The table lists refractive index and minimum direct gap for 7 crystals of space group Pm. I calculated every value with PBEsol, running the unnamed code.

| crystal | long-wavelength refractive index | minimum direct gap (eV) |
|---|---|---|
| Al3Ga2InP6 | 3.08 | 1.431 |
| Al2GaInN4 | 2.38 | 1.636 |
| Si3GeSn2N8 | 2.27 | 1.932 |
| Si7GeC8 | 2.70 | 1.944 |
| Si2Ge3SnN8 | 2.25 | 2.233 |
| AlGaInB5N8 | 2.36 | 2.548 |
| GaAl3N4 | 2.20 | 3.477 |

Looking at refractive index, Al3Ga2InP6 comes out highest at 3.08 and GaAl3N4 lowest at 2.20. Broadly speaking, a crystal with a larger minimum direct gap has a lower refractive index, but the pattern is not strict. Si7GeC8 doesn't follow this. Its minimum direct gap is larger than that of Al2GaInN4 (1.944 eV against 1.636 eV), yet its refractive index, 2.70, is higher than the 2.38 of Al2GaInN4.